# Elastic constant C11 and lattice parameter a computed for crystals with the zinc-blende structure

Listed below are elastic constant C11 and lattice parameter a for 11 crystals with the zinc-blende structure. None of the values is measured, since all come from PET-OMat-S calculations in UPET.

\begin{tabular}{lrr}
\hline
crystal & C11 (GPa) & a (Å) \\
\hline
WC & 280 & 4.70 \\
NiN & 220 & 4.32 \\
ScN & 176 & 4.90 \\
GaAs & 95 & 5.76 \\
CuSe & 77 & 5.49 \\
InAs & 72 & 6.19 \\
CuF & 64 & 4.85 \\
CuCl & 59 & 5.40 \\
InSb & 50 & 6.63 \\
CuI & 49 & 6.06 \\
InBi & 36 & 6.86 \\
\hline
\end{tabular}

Of the crystals listed, InBi has the largest lattice parameter a, at 6.86 Å. The smallest lattice parameter a belongs to NiN, at 4.32 Å. The data show a tendency for the elastic constant C11 and the lattice parameter a to move in opposite directions. A crystal with a higher elastic constant C11 mostly has a smaller lattice parameter a. GaAs runs against this tendency when compared with CuF. Its elastic constant C11 is higher, with 95 GPa as opposed to 64 GPa. Its lattice parameter a, however, is larger, with 5.76 Å as opposed to 4.85 Å. A further exception is InAs, which has a higher elastic constant C11 than CuCl (72 GPa against 59 GPa). Its lattice parameter a, however, is larger, at 6.19 Å against 5.40 Å.